Crystals of space group R3m, calculated band gaps

For 10 crystals of space group R3m, we calculated the band gaps with rev-vdW-DF2, using VASP. The results are collected in the table below. All structures were first relaxed with r2SCAN and then used as they were. The mean atomic mass is listed for reference and follows from the formula, not from any calculation. Whether all of these crystals can be made is not something these calculations answer. Some of them exist only on paper.

| crystal | mean atomic mass (u) | band gap (eV) |
|---|---|---|
| In2AsP | 84 | 0.000 |
| HfSi4Ge4C | 59 | 0.000 |
| Al5Sb3P2 | 56 | 0.340 |
| Cd5Te4Se | 115 | 0.245 |
| MgGa2O4 | 33 | 2.629 |
| Hg5Te4Se | 159 | 0.000 |
| In5Sb3P2 | 100 | 0.000 |
| AlGa3InSb5 | 96 | 0.000 |
| Zn2CdHgS4 | 72 | 0.544 |
| ScAlSb2O6 | 41 | 3.275 |

In most cases, the crystal with the larger band gap has the lower mean atomic mass. An example that does not fit is Cd5Te4Se, whose band gap (0.245 eV) is larger than that of In2AsP (0.000 eV), although its mean atomic mass (115 u) is higher than that of In2AsP (84 u).